**Table of band gaps for crystals of space group Cm**

This table holds calculated band gaps for 13 crystals of space group Cm. I ran the calculations in GPAW 26.7.0 at the PBE+D3 level. I had relaxed the crystal structures with PBEsol before these calculations. The mean atomic mass in the table is not a calculated result. It follows from the formula.

```
crystal        mean atomic mass (u)  band gap (eV)
Al2GaN3                       27.62          3.399
Mg2ZnHgS4                     55.35          1.680
AlGaInP3                      50.74          1.551
Zn4Be2TeSe3S2                 59.01          1.467
Al3Ga2As3P2                   50.71          1.466
Mg2ZnHgSe4                    78.81          1.083
Mg2ZnHgTe4                   103.12          1.025
Cd2TeS                        96.12          0.566
Cd3TeSeS                      95.98          0.538
Al5In2Sb5P2                   73.95          0.461
AlGaPN                        35.42          0.171
SiC                           20.05          0.000
Al5InP3N3                     32.06          0.000
```

One element changes down its group in Mg2ZnHgS4 1.680 eV, Mg2ZnHgSe4 1.083 eV, Mg2ZnHgTe4 1.025 eV, and each time the band gap goes down. I see no clear relation between the mean atomic mass and the band gap in this table. For the crystals that contain gallium, 4 in all, the band gap averages 1.647 eV, while the others average 0.758 eV.